Calculated distance to the site's neighbours, change in volume per atom and substitution energy of phosphorus-doped crystals

For 17 phosphorus-doped crystals, the distance to the site's neighbours, change in volume per atom and substitution energy were computed with PET-OMat-S. The program used was UPET. The table summarises the results.

| crystal | crystal structure | defect | mean distance to neighbours (Å) | change in volume (%) | substitution energy (eV) |
|---|---|---|---|---|---|
| Rh2As | antifluorite | P-doped, cell of 24 atoms | 2.42 | −1.215 | −0.87 |
| Al2GaSb3 | P3m1 | P-doped, cell of 24 atoms | 2.47 | −2.710 | −0.28 |
| AlAs | zinc blende | P-doped, cell of 32 atoms | 2.41 | −0.781 | −0.26 |
| MoSiC2 | P3m1 | P-doped, cell of 32 atoms | 2.35 | 2.463 | −0.24 |
| Si3Ge12Sn | Pm | P-doped, cell of 32 atoms | 2.49 | −0.635 | −0.21 |
| Si7Ge | Cm | P-doped, cell of 32 atoms | 2.37 | −1.121 | 0.04 |
| Cd3As2 | P4_2/nmc | P-doped, cell of 40 atoms | 2.59 | −0.600 | 0.07 |
| SiGeSn | P3m1 | P-doped, cell of 36 atoms | 2.55 | 0.068 | 0.22 |
| Si7Sn | P-4m2 | P-doped, cell of 32 atoms | 2.38 | −0.556 | 0.22 |
| CoSbS | P2_13 | P-doped, cell of 24 atoms | 2.36 | −0.126 | 0.37 |
| SiC | P6_3mc | P-doped, cell of 48 atoms | 1.84 | −0.544 | 0.80 |
| GeSb2Te2Se2 | R-3m | P-doped, cell of 28 atoms | 2.92 | 0.572 | 0.82 |
| W2MoC3 | P-6m2 | P-doped, cell of 24 atoms | 2.33 | 3.449 | 1.40 |
| Mg3Cd3Se5S | P3m1 | P-doped, cell of 48 atoms | 2.49 | −0.323 | 1.58 |
| MgHgSe2 | R3m | P-doped, cell of 28 atoms | 2.48 | −0.523 | 1.95 |
| KNaSe | half-Heusler | P-doped, cell of 24 atoms | 3.17 | 0.059 | 3.12 |
| Ti2N | I4_1/amd | P-doped, cell of 30 atoms | 2.29 | 3.855 | 3.30 |

When we compare substitution energy and change in volume per atom, we find that the two tend to rise together: a higher substitution energy mostly goes with a larger change in volume per atom. The trend does not hold for P-doped SiC and P-doped MoSiC2. Although the substitution energy of P-doped SiC is higher (0.80 eV compared with −0.24 eV), its change in volume per atom of −0.544 % is smaller than the 2.463 % of P-doped MoSiC2. If we separate the 4 crystals that contain selenium from the rest, we find an average substitution energy of 1.87 eV for this group and 0.35 eV for the remaining crystals.